# Table of ionisation energy, electron affinity and band gap for films that contain nitrogen

This entry collects the ionisation energy, electron affinity and band gap of 8 films that contain nitrogen. The values are results of PBE calculations performed with Quantum ESPRESSO.

| crystal | crystal structure | film | ionisation energy (eV) | electron affinity (eV) | band gap (eV) |
|---|---|---|---|---|---|
| Ca2HN(11-20) | P-3m1 | 5.3 Å | 2.60 | 1.870 | 0.728 |
| Sc5GaN6(100) | C2/m | 13.5 Å | 3.52 | 3.252 | 0.268 |
| ZnGeN2(010) | Pna2_1 | 13.0 Å | 5.97 | 4.442 | 1.533 |
| Zn3Si2GeN6(10-10) | P31m | 4.7 Å | 5.62 | 4.628 | 0.997 |
| Sc5InN6(010) | Cmmm | 13.7 Å | 3.92 | 3.523 | 0.400 |
| AlGa2SbPN(010) | – | 7 Å, Sb at the surface | 5.12 | 3.620 | 1.500 |
| AlGa2N3(010) | Imm2 | 19.1 Å | 5.86 | 3.832 | 2.024 |
| Al3B3AsN5(11-20) | – | 9 Å, As at the surface | 5.15 | 3.640 | 1.506 |

The electron affinity generally increases with the ionisation energy. Where the ionisation energy is higher, the electron affinity is for the most part larger too. Compare ZnGeN2(010) and Zn3Si2GeN6(10-10): the ionisation energy is higher for ZnGeN2(010) (5.97 eV against 5.62 eV), whereas the electron affinity of ZnGeN2(010) is smaller (4.442 eV against 4.628 eV). This does not follow the tendency. The electron affinity ranges from 1.870 eV for Ca2HN(11-20) to 4.628 eV for Zn3Si2GeN6(10-10).